Below are outward shift of the neighbours, maximum shift of a host atom, defect formation energy and gap between filled and empty levels of 15 point defects in crystals that contain sulfur. All values were calculated with r2SCAN in the unnamed plane-wave code.

```
crystal       crystal structure                                                                          defect  mean outward shift of neighbours (Å)  max. shift of a host atom (Å)  defect formation energy (eV)  gap between filled and empty levels (eV)
Cd6TeSe2S3                   Cm                                      Se vacancy (site 1 of 2), cell of 35 atoms                                 −0.32                          0.690                           2.7                                      1.40
ZnCd5S6                    P3m1                                       S vacancy (site 3 of 6), cell of 47 atoms                                 −0.28                          0.471                           3.2                                      1.53
SrSO3                    P2_1/m                                       O vacancy (site 1 of 2), cell of 29 atoms                                 −0.18                          0.181                           3.7                                      3.28
ZnS                         R3m                                S-on-Zn antisite (site 5 of 5), cell of 30 atoms                                  0.13                          0.235                           6.4                                      1.32
In4Te5S                      Cm                                      Te vacancy (site 2 of 3), cell of 29 atoms                                  0.06                          1.582                           1.8                                      0.81
AlCuSeS                      Cm  S-on-Se antisite, −2.25% biaxial strain in the (11-20) plane, cell of 36 atoms                                 −0.04                          0.065                          −0.3                                      0.34
MgCdSeS                    Pmm2                                                    Cd vacancy, cell of 31 atoms                                 −0.35                          0.878                           4.2                                      1.50
Ga2Ag2Te3S                   C2                                                    Ag vacancy, cell of 31 atoms                                 −0.17                          0.239                           0.8                                      0.00
Mg2Zn2SiGeS8               C2/m                       S vacancy (next to 1 Mg, 1 Si and 2 Zn), cell of 27 atoms                                  0.66                          1.734                           1.6                                      0.00
ZnCd5Te5S                  P3m1                                S-on-Te antisite (site 2 of 5), cell of 36 atoms                                 −0.23                          0.247                          −0.1                                      0.63
GaCuSeS                      Cc           S vacancy, +0.75% biaxial strain in the (001) plane, cell of 31 atoms                                  0.12                          0.679                           3.0                                      0.89
PdSnS                    Pca2_1                                              S-on-Pd antisite, cell of 24 atoms                                  0.17                          0.245                           1.2                                      0.21
Li2S               antifluorite                                                    Li vacancy, cell of 47 atoms                                  0.12                          0.166                           1.4                                      0.00
Y2CS                       R-3m                                                     C vacancy, cell of 27 atoms                                  0.14                          0.142                           1.2                                      0.00
KAuS                       Cmcm                                                     S vacancy, cell of 23 atoms                                 −0.23                          0.383                           2.5                                      2.48
```

Outward shift of the neighbours spans from −0.35 Å for the Cd vacancy in MgCdSeS to 0.66 Å for the S vacancy in Mg2Zn2SiGeS8. A larger gap between filled and empty levels generally goes with a smaller outward shift of the neighbours here, though not in every case. Compare the S-on-Zn antisite in ZnS and the Ag vacancy in Ga2Ag2Te3S. The S-on-Zn antisite in ZnS has a larger gap between filled and empty levels (1.32 eV vs 0.00 eV), but its outward shift of the neighbours is larger: 0.13 Å vs −0.17 Å. Outward shift of the neighbours averages −0.29 Å over the 4 crystals that contain cadmium and 0.07 Å over the remaining ones.